Results for crystals of space group I4mm that contain silver: formation energy, mean nearest-neighbour distance and density

For this report I calculated the formation energy, mean nearest-neighbour distance and density of 10 crystals of space group I4mm that contain silver with PBEsol, using GPAW, and the results are collected in the table.

| crystal | formation energy (eV/atom) | mean nearest-neighbour distance (Å) | density (g/cm³) |
|---|---|---|---|
| BaIn2AgIr | -0.21 | 2.845 | 9.05 |
| AlCuAg | -0.13 | 2.594 | 7.74 |
| NaNiAgF4 | -1.65 | 2.045 | 4.84 |
| Na4Ag4Te2SeS | -0.54 | 2.830 | 5.48 |
| AlCoAg | -0.09 | 2.493 | 7.97 |
| BaIn2AgRh | -0.31 | 2.845 | 7.82 |
| InAgSi | 0.25 | 2.840 | 7.43 |
| BaIn2AgPd | -0.42 | 2.885 | 7.74 |
| Cu2AgAuSn2 | -0.06 | 2.674 | 10.39 |
| BaIn2CoAg | -0.07 | 2.759 | 7.50 |

Of all the crystals in the table, BaIn2AgPd has the largest mean nearest-neighbour distance (2.885 Å) and NaNiAgF4 the smallest (2.045 Å). The density and the mean nearest-neighbour distance do not seem to be related in any clear way here.